I ran r2SCAN calculations in VASP for 13 films that contain titanium, and the table gives the mean nearest-neighbour distance and electron affinity that came out of them.

| crystal | crystal structure | film | mean nearest-neighbour distance (Å) | electron affinity (eV) |
|---|---|---|---|---|
| TiSiO4(100) | C2/m | 13.3 Å | 1.7922 | 4.21 |
| Sr2TiSnO6(100) | I4/m | 11.2 Å | 2.0521 | 3.37 |
| TiO2(001) | Pnma | 13.6 Å | 1.8397 | 3.87 |
| HfTiO4(001) | C2/m | 12.9 Å | 1.8979 | 3.39 |
| HfTiSe4(010) | P2_1/m | 7.7 Å | 2.4554 | 5.24 |
| TiGeO4(001) | P2_1/c | 4.9 Å | 1.8073 | 4.53 |
| TiSnS4(110) | Imma | 7.5 Å | 2.3887 | 5.51 |
| Ti2PdPtSi2(100) | Pmn2_1 | 3.8 Å | 2.4949 | 4.47 |
| TiRhAs(110) | half-Heusler | 10.3 Å | 2.4701 | 4.04 |
| SrCaTi2O6(100) | I-42m | 8.1 Å | 1.9903 | 3.56 |
| TiSiC2(11-20) | P3m1 | 6.5 Å | 1.8636 | 3.28 |
| TiCoBi(110) | half-Heusler | 10.5 Å | 2.4741 | 3.93 |
| Zr2HfTiO8(010) | Cmmm | 10.3 Å | 1.9882 | 5.17 |

There is no clear tendency linking the electron affinities and the mean nearest-neighbour distances of these crystals. TiGeO4(001) and Ti2PdPtSi2(100) have nearly the same electron affinity, 4.53 eV and 4.47 eV, but clearly different mean nearest-neighbour distances: 1.8073 Å and 2.4949 Å.